The table below lists the mean nearest-neighbour distance and Poisson's ratio of 13 crystals that contain oxygen, calculated with PBE+U in SIESTA 5.4.2.

```
crystal	mean nearest-neighbour distance (Å)	Poisson's ratio
SrTiO3 (cubic perovskite)	2.15	0.225
BaSrZrTiO6 (F-43m)	2.19	0.238
Sr2HfTiO6 (Fm-3m)	2.17	0.238
SrHfO3 (cubic perovskite)	2.24	0.244
PbTiO3 (cubic perovskite)	2.16	0.271
NiO (R-3m)	2.12	0.277
MgTiO3 (cubic perovskite)	2.09	0.284
SrCaHf2O6 (Imm2)	2.16	0.292
MnCO3 (R-3c)	1.49	0.311
CdO (rock salt)	2.39	0.320
TiSiO4 (F-43m)	1.67	0.395
CuPb2BrO2 (R-3m)	2.29	0.416
Cu2O (Pn-3m)	1.88	0.486
```

The table does not suggest any clear connection between the mean nearest-neighbour distance and the Poisson's ratio. The Poisson's ratio ranges from 0.225 for SrTiO3 to 0.486 for Cu2O. For the 5 entries that contain strontium, the Poisson's ratio averages 0.247. The remaining entries average 0.345.